Mean nearest-neighbour distance, minimum direct gap and effective hole mass of crystals that contain oxygen

For 8 crystals that contain oxygen, the mean nearest-neighbour distance, minimum direct gap and effective hole mass given below were calculated with PBE using Quantum ESPRESSO.

| crystal | mean nearest-neighbour distance (Å) | minimum direct gap (eV) | hole mass (mₑ) |
|---|---|---|---|
| Ca2ZrTiO6 (Fm-3m) | 2.14 | 2.471 | 1.3 |
| LaNbPb2O6 (Pmm2) | 2.09 | 2.138 | 1.0 |
| HfTiPb2O6 (R3m) | 2.07 | 2.816 | 0.7 |
| Mg5ZnO6 (P-6m2) | 2.03 | 2.837 | 2.5 |
| Li2TiWO6 (R3) | 1.89 | 3.037 | 1.9 |
| HfSiO4 (P-42_1m) | 1.85 | 3.218 | 2.3 |
| NaLiSO4 (P6_3) | 1.69 | 4.965 | 3.2 |
| TaNbH2O6 (R-3) | 1.58 | 2.664 | 0.8 |

Of the crystals listed, NaLiSO4 has the largest minimum direct gap (4.965 eV) and LaNbPb2O6 the smallest minimum direct gap (2.138 eV). Effective hole mass and minimum direct gap tend to rise together, a larger effective hole mass mostly going with a larger minimum direct gap. Ca2ZrTiO6 departs from this: its effective hole mass is larger than that of HfTiPb2O6 (1.3 mₑ against 0.7 mₑ), yet its minimum direct gap is smaller (2.471 eV against 2.816 eV). The calculations do not establish whether all of these crystals can be made, and some of them exist only on paper.